**Computed formation energy and lattice parameter a: crystals of space group I4/mmm that contain silicon**

Listed below are 7 crystals of space group I4/mmm that contain silicon together with their formation energy and lattice parameter a. All values were calculated with AM05 using VASP.

| crystal | formation energy (eV/atom) | a (Å) |
|---|---|---|
| SiGe2 | 0.318 | 3.1935 |
| NiSi2 | -0.122 | 3.2558 |
| TaNi2Si2 | -0.607 | 3.5594 |
| NbNi2Si2 | -0.685 | 3.5682 |
| HfNi2Si2 | -0.860 | 3.7016 |
| ZrNi2Si2 | -0.924 | 3.7244 |
| ThRu2Si2 | -0.969 | 4.1719 |

Of all crystals in the table, SiGe2 has the smallest lattice parameter a (3.1935 Å) and ThRu2Si2 the largest (4.1719 Å). The order by lattice parameter a is the exact reverse of the order by formation energy, without exception.